Band gaps for crystals of three elements

This table holds calculated band gaps for 8 crystals of three elements. The method is PW91, and the program is ABINIT. All crystal structures had first been relaxed with PBEsol. Mean atomic mass comes from the formula, not from the calculations.

```
crystal  structure  band gap (eV)  mean atomic mass (u)
ZrTaC2        P3m1            0.0                    74
GePb3C2       P3m1            0.0                   120
MgZnTe2      P-4m2            1.6                    86
Zr3TiO8      I-42m            3.4                    37
LiNbO3         R-3            4.0                    30
ZrHf3O8      P-42m            4.4                    63
Al3GaO6         R3            4.9                    25
LuAl3O6         R3            5.2                    35
```

By and large, the crystals with the higher mean atomic mass are those with the smaller band gap. Compare MgZnTe2 with ZrTaC2. With 86 u, MgZnTe2 has the higher mean atomic mass (against 74 u), yet its band gap of 1.6 eV is larger than the 0.0 eV of ZrTaC2. Mean band gap: 4.4 eV for the 5 crystals that contain oxygen, 0.5 eV for the rest.

The PW91 band gaps are usually smaller than measured values.